This table covers 14 point defects in crystals that contain phosphorus and gives distance to the site's neighbours and change in volume per atom for each. The values come from PBEsol calculations run in VASP 6.6.1.

```
crystal    crystal structure                      defect  mean distance to neighbours (Å)  change in volume (%)
BaCd2P2                P-3m1  As-doped, cell of 30 atoms                            2.732                 0.648
Ga3SbAsP                P3m1                    8.33% Sn                            2.690                 3.039
Al4AsP3                  R3m                    5.56% Te                            2.682                 1.187
ScP                rock salt                      25% Zr                            2.622                −0.559
Li4HgP2                 R-3m  Mn-doped, cell of 28 atoms                            2.579                −2.155
TaNb3P4                   Cm                    11.1% Mo                            2.489                −0.918
Ga8As7P                   Pm                    12.5% Ge                            2.488                 1.260
Ga6As5P                 P3m1                      20% Si                            2.435                −0.697
ZrCuSiP               P4/nmm  Co-doped, cell of 32 atoms                            2.420                −0.689
AlGa3P2N2               P3m1                     12.5% S                            2.393                 4.069
SrCuP               P6_3/mmc                    12.5% Ni                            2.286                −0.531
LiAgP2S6                  C2                    8.33% As                            2.203                −0.726
AlB3P4                 P-4m2                    6.25% Se                            2.136                 1.071
BP               zinc blende   O-doped, cell of 54 atoms                            1.888                −1.027
```

At the top for distance to the site's neighbours stands As-doped BaCd2P2, with 2.732 Å. At the bottom stands O-doped BP, with 1.888 Å. No clear link between change in volume per atom and distance to the site's neighbours appears here.